Change in volume per atom and distance to the site's neighbours calculated for point defects in crystals that contain tellurium

The change in volume per atom and distance to the site's neighbours of 9 point defects in crystals that contain tellurium are listed in the table below. All values were calculated at the PBE level with CP2K.

| crystal | crystal structure | defect | change in volume (%) | mean distance to neighbours (Å) |
|---|---|---|---|---|
| InTe | I4/mcm | 25% Se, +1% biaxial strain in the (001) plane | −1.91 | 2.6655 |
| HgCdTe2 | P-4m2 | 25% In | 2.09 | 2.9259 |
| Ni5Te8 | P-3m1 | Zn-doped, cell of 26 atoms | 0.69 | 2.7685 |
| ZnHg2Te3 | Imm2 | 16.7% Bi | 1.09 | 2.8216 |
| ReTe2 | Pa-3 | 6.25% Bi | 0.76 | 2.8723 |
| LaSbTe | Cmme | Pb-doped, +0.8% biaxial strain in the (110) plane, cell of 24 atoms | 0.39 | 3.3570 |
| SrHfSb2Te2 | Pmm2 | S-doped, −0.75% biaxial strain in the (100) plane, cell of 24 atoms | 0.12 | 3.4228 |
| Zn4HgTe5 | R3m | 25% Al | 3.13 | 2.7285 |
| TaTe4 | Cccm | Bi-doped, cell of 30 atoms | 3.96 | 3.1879 |

Within this set, the change in volume per atom and the distance to the site's neighbours appear to be unrelated. The change in volume per atom ranges from −1.91 % for InTe with 25% Se to 3.96 % for Bi-doped TaTe4.